Band gaps for a set of crystals of space group R3 that contain oxygen

We calculated the band gaps of 8 crystals of space group R3 that contain oxygen with r2SCAN. The calculations used VASP 6.6.1. The table gives the results. The structures come from an earlier relaxation with PBE. Mean atomic masses are taken from the formula alone.

<table>
<tr><th>crystal</th><th>band gap (eV)</th><th>mean atomic mass (u)</th></tr>
<tr><td>MgZnSi2O6</td><td>5.07</td><td>24.18</td></tr>
<tr><td>Fe2RuBiO6</td><td>0.00</td><td>51.77</td></tr>
<tr><td>GaBi3O6</td><td>2.53</td><td>79.27</td></tr>
<tr><td>CaSc2SnO6</td><td>4.01</td><td>34.47</td></tr>
<tr><td>HfTiAlCuO6</td><td>1.17</td><td>41.29</td></tr>
<tr><td>NaLiHfWO6</td><td>3.15</td><td>48.83</td></tr>
<tr><td>ZrTiZn2O6</td><td>3.69</td><td>36.58</td></tr>
<tr><td>Li2ZrMoO6</td><td>2.95</td><td>29.70</td></tr>
</table>

- The largest band gap in the table belongs to MgZnSi2O6 (5.07 eV). The smallest band gap belongs to Fe2RuBiO6 (0.00 eV).
- Crystals with a larger band gap tend to have a lower mean atomic mass.
- ZrTiZn2O6 and Li2ZrMoO6 go against this trend. The band gap of ZrTiZn2O6 is larger (3.69 eV against 2.95 eV). Yet its mean atomic mass is higher: 36.58 u against 29.70 u.